**A table of maximum gap near the Fermi level and change in volume per atom for point defects in crystals that contain molybdenum**

What follows is a table of 11 point defects in crystals that contain molybdenum together with their maximum gap near the Fermi level and change in volume per atom. The values are not measured but calculated, using PBE+D3(BJ) as implemented in VASP.

```
crystal    crystal structure                                             defect  max. gap near the Fermi level (eV)  change in volume (%)
MoSe2               P6_3/mmc    6.25% P, −3% biaxial strain in the (0001) plane                                0.41                  −1.8
Mo2SeS3                  R3m                          V-doped, cell of 24 atoms                                0.50                  −1.6
W3MoSe2S6                 Pm                          P-doped, cell of 24 atoms                                0.63                  −1.3
WMoSe3S                 P3m1                         Cl-doped, cell of 24 atoms                                0.56                  −1.1
MoSeS                   P3m1                                            8.33% V                                0.27                  −0.9
MoTeSe                   R3m                          S-doped, cell of 48 atoms                                0.65                  −0.7
Mo4Te3Se5               P3m1                          S-doped, cell of 36 atoms                                0.36                  −0.5
Mo3SeS5                   Cm                                           6.67% Cl                                0.68                  −0.1
Mo2TeSe3                P3m1                                           12.5% Ta                                0.41                   0.4
WMo3Se2S6                 Cm                         Ta-doped, cell of 24 atoms                                0.48                   0.5
WMoSe4                 P-6m2  25% Cl, +0.75% biaxial strain in the (0001) plane                                0.43                   1.1
```

In this table the maximum gap near the Fermi level does not follow the change in volume per atom in any evident manner.